# Calculated formation energy, effective electron mass and band gap for crystals of four elements

The table below lists the formation energy, effective electron mass and band gap of 8 crystals of four elements, all calculated with PBE in VASP.

```
crystal      structure  formation energy (eV/atom)  electron mass (mₑ)  band gap (eV)
Hg2Pb2Se3S          Pm                     -0.3206                 0.1           0.40
Al3BP2N2            Pm                     -0.6671                 0.4           0.61
Sc3GaIn2N6        C2/m                     -0.7748                 0.1           0.36
GaInCu2O4        P-3m1                     -1.1855                 0.5           0.33
Cs2InTlCl6         R3m                     -1.4683                 0.2           0.57
CaSnBi2O6          R-3                     -1.7148                 0.6           2.74
CsCdIF2           Pmmm                     -1.9083                 0.4           2.18
Mg5ZnSi2O10       C2/m                     -2.6024                 0.4           3.10
```

The largest band gap belongs to Mg5ZnSi2O10 (3.10 eV), the smallest to GaInCu2O4 (0.33 eV). There is a rough inverse trend. A larger band gap usually comes with a lower formation energy.

This does not hold for Hg2Pb2Se3S and GaInCu2O4, though: the band gap of Hg2Pb2Se3S is larger (0.40 eV compared with 0.33 eV), yet its formation energy is higher than that of GaInCu2O4 (-0.3206 eV/atom compared with -1.1855 eV/atom). Splitting the table: 3 crystals contain indium, and their mean band gap is 0.42 eV, against 1.81 eV for the remaining ones.